### Formation energy, Poisson's ratio, transverse speed of sound and longitudinal speed of sound of crystals of space group Cm: calculated values

Calculations with SevenNet-l3i5 in SevenNet were made for 12 crystals of space group Cm, and the formation energy, Poisson's ratio, transverse speed of sound and longitudinal speed of sound obtained from them are listed below.

```
crystal,formation energy (eV/atom),Poisson's ratio,transverse speed of sound (km/s),longitudinal speed of sound (km/s)
NaLiY2Te4,-1.294,0.25,1.694,2.9
Sc2AlGaN4,-1.238,0.28,4.698,8.5
LuGa2InO6,-2.149,0.29,2.826,5.2
LaScTa2O8,-3.146,0.29,2.457,4.5
Sc4Al3GaIn2N10,-1.017,0.31,4.038,7.7
Hf6Co3NiSi6,-0.876,0.33,2.607,5.2
MgZnCd3Te5,-0.552,0.34,1.594,3.2
AlGa2Cd3Bi3Te3,-0.207,0.35,1.386,2.9
Cd6Te3Se2S,-0.532,0.35,1.533,3.2
MgZn5O6,-1.641,0.36,2.839,6.0
Cd3HgTe2S2,-0.407,0.36,1.451,3.1
MgCd2Cu2HgO6,-0.892,0.41,1.650,4.3
```

Of all the crystals listed, AlGa2Cd3Bi3Te3 had the highest formation energy and LaScTa2O8 the lowest. As a tendency, the transverse speed of sound decreased across the table as the formation energy increased. One exception was Sc2AlGaN4: its formation energy was higher than that of LaScTa2O8 (-1.238 eV/atom against -3.146 eV/atom), yet its transverse speed of sound, 4.698 km/s, was higher than the 2.457 km/s of LaScTa2O8. Similarly, Sc4Al3GaIn2N10 showed a higher formation energy than NaLiY2Te4 (-1.017 eV/atom and -1.294 eV/atom, respectively) and nevertheless a transverse speed of sound that was higher (4.038 km/s and 1.694 km/s). The 4 crystals that contain oxygen had a mean formation energy of -1.957 eV/atom, the others one of -0.765 eV/atom.